A table of density and formation energy for crystals that contain platinum

Using VASP 6.6.1 with r2SCAN+D3(BJ), the density and formation energy of 9 crystals that contain platinum were calculated, and they are listed in the following table. The column for mean atomic mass follows from the formula of each crystal and does not depend on the calculations.

```
crystal,density (g/cm³),mean atomic mass (u),formation energy (eV/atom)
TiPtS4 (P2/m),5.4,62,-0.9652
NbPtS4 (P2/m),5.9,69,-0.7351
HfPtS4 (P-3m1),6.8,84,-1.1958
TaPtSe4 (P-3m1),8.6,115,-0.6518
HfPt2TeSe5 (Cm),8.5,121,-0.7053
PtTeSe (P6_3mc),9.6,134,-0.0699
TaPt2SnTe8 (P2/m),8.5,143,-0.2724
TaPt2Te6 (C2/m),9.2,149,-0.3267
Tl2Pt4Bi3I3 (Cm),10.7,183,-0.3374
```

Crystals with a higher density mostly have a higher mean atomic mass as well. An exception is TaPtSe4, whose density of 8.6 g/cm³ is higher than that of TaPt2SnTe8 (8.5 g/cm³), while its mean atomic mass, 115 u, is lower than that of TaPt2SnTe8, 143 u. The density of a crystal follows from two quantities: the mean atomic mass and the volume per atom. Dividing the first, in u, by the second, in Å³, and multiplying by 1.6605 gives g/cm³. On average, the density is 6.0 g/cm³ for the 3 crystals that contain sulfur and 9.2 g/cm³ for the rest.